Computed density of states near the Fermi level, volume per atom and formation energy for a set of crystals of space group P4/mmm

The table below lists the density of states near the Fermi level, volume per atom and formation energy of 11 crystals of space group P4/mmm, all calculated with PBE in SIESTA 5.4.2.

```
crystal    DOS within 0.2 eV of the Fermi level (states/eV per atom)  volume per atom (Å³)  formation energy (eV/atom)
Al2Cu                                                            0.3                16.604                      0.0001
CoPt                                                             1.2                13.538                     -0.0788
Ta2CoRu                                                          1.0                15.312                     -0.2081
Ti3Zn5                                                           0.8                15.044                     -0.2138
FeNiPt2                                                          0.8                13.785                     -0.2322
Al3Co                                                            0.5                14.175                     -0.2620
CaMgH4                                                           0.0                11.001                     -0.3723
WMoSi4                                                           0.1                13.699                     -0.4103
Al2CoRu                                                          0.6                12.748                     -0.6195
KRu2BiO6                                                         0.6                12.456                     -1.1427
Ca2TiNbO6                                                        0.2                12.431                     -3.0047
```

The volume per atom and the formation energy broadly rise together. Where the volume per atom is larger, the formation energy is usually higher too. A counterexample is provided by Al3Co, whose volume per atom of 14.175 Å³ is larger than the 13.538 Å³ of CoPt, while its formation energy of -0.2620 eV/atom is lower than that of CoPt, which is -0.0788 eV/atom. For KRu2BiO6 and Ca2TiNbO6, the volume per atom takes almost the same value (12.456 Å³ and 12.431 Å³), whereas the formation energy clearly does not (-1.1427 eV/atom and -3.0047 eV/atom).